**Crystals that contain calcium: maximum atomic spin moment and volume per atom**

For 14 crystals that contain calcium, the maximum atomic spin moment and volume per atom given here were calculated with PBEsol, using Quantum ESPRESSO.

| crystal | max. spin moment of an atom (μB) | volume per atom (Å³) |
|---|---|---|
| CaFeO3 (cubic perovskite) | 2.6 | 10.3 |
| CaVCl5 (C2/c) | 1.6 | 24.8 |
| SrCaVO4 (I4mm) | 0.6 | 12.3 |
| CaCuF4 (I4/mcm) | 0.7 | 12.4 |
| CaCo4O8 (R-3m) | 0.4 | 11.2 |
| CaCo2Pb9 (P6/mmm) | 0.7 | 27.4 |
| Ca2VFeO6 (P4/mmm) | 2.2 | 10.4 |
| Ca2ZnCoSi4O12 (C2) | 2.5 | 11.0 |
| CaFeSi2O6 (C2/c) | 3.4 | 11.0 |
| CaFe4O8 (R-3m) | 1.3 | 11.2 |
| Ca2NbFeO6 (P4/mmm) | 2.2 | 11.6 |
| CaCoSi2O6 (C2/c) | 2.5 | 10.9 |
| Ca2CoO3 (Immm) | 0.9 | 11.8 |
| CaCo2As2 (I4/mmm) | 0.6 | 15.8 |

The maximum atomic spin moment and the volume per atom tend to move in opposite directions: a larger maximum atomic spin moment usually comes with a smaller volume per atom. CaVCl5 goes against this trend. Its maximum atomic spin moment is larger than that of CaCo4O8, 1.6 μB against 0.4 μB. Yet its volume per atom is larger, 24.8 Å³ against 11.2 Å³.